The table lists band gap and effective hole mass for 6 crystals that contain sulfur. All values were calculated with r2SCAN+D4 in VASP. The calculations use structures relaxed beforehand with PBEsol.

| crystal | structure | band gap (eV) | hole mass (mₑ) |
|---|---|---|---|
| AlGaIn2S6 | R3 | 1.565 | 0.671 |
| Zn2Cd3Se2S3 | Cm | 1.590 | 0.345 |
| AlInS3 | R32 | 2.215 | 0.674 |
| Mg4Te2SeS | Cm | 2.491 | 0.626 |
| LiBePS4 | I-4 | 3.054 | 1.164 |
| Li6HS2I | C2 | 3.583 | 1.181 |

Li6HS2I has the largest effective hole mass in the table, 1.181 mₑ. Zn2Cd3Se2S3 has the smallest effective hole mass, 0.345 mₑ. Band gap and effective hole mass tend to rise together. Where the band gap is larger, the effective hole mass is mostly larger. An example that breaks the trend is Zn2Cd3Se2S3, whose band gap of 1.590 eV is larger than the 1.565 eV of AlGaIn2S6, but whose effective hole mass of 0.345 mₑ is smaller than the 0.671 mₑ of AlGaIn2S6.